The following table covers 16 crystals of space group P3m1 that contain sulfur. It shows their calculated band gaps, obtained with PBEsol in Elk 10.4.9. One column needs no calculation at all. The mean atomic mass comes straight from the chemical formula.

```
crystal    mean atomic mass (u)  band gap (eV)
Hg6TeSe4S                139.92           0.00
Cd3TeSeS                  95.98           0.00
CdSn2Se2S                 89.97           0.00
Cd2SeS                    83.96           0.65
Cd3SeS2                   80.05           0.63
Zn3TeSeS                  72.46           0.33
Zn6TeSe4S                 72.32           0.33
BeHgS2                    68.43           0.74
MgCd2S3                   57.55           1.49
Zn3SeS2                   56.54           1.50
MgZnCd2S4                 55.34           1.52
MgCdS2                    50.21           1.90
MgZn2CdS4                 49.46           1.61
Mg2SeS                    39.91           2.74
LiGaS2                    35.20           0.66
ZnBeS2                    34.63           2.95
```

On the whole, a larger band gap goes with a lower mean atomic mass in this table. A few crystals may not follow this. MgZnCd2S4 and LiGaS2 go against this tendency. MgZnCd2S4 has the larger band gap of the two (1.52 eV and 0.66 eV), but its mean atomic mass of 55.34 u is higher than that of LiGaS2, which is 35.20 u.

The same kind of exception appears for Cd2SeS and Zn6TeSe4S. Although Cd2SeS has the larger band gap of the two (0.65 eV against 0.33 eV), its mean atomic mass of 83.96 u is higher than that of Zn6TeSe4S, which is 72.32 u. A useful pair is Cd2SeS and LiGaS2. Their band gap is almost equal (0.65 eV and 0.66 eV), but the mean atomic mass is 83.96 u for Cd2SeS and 35.20 u for LiGaS2.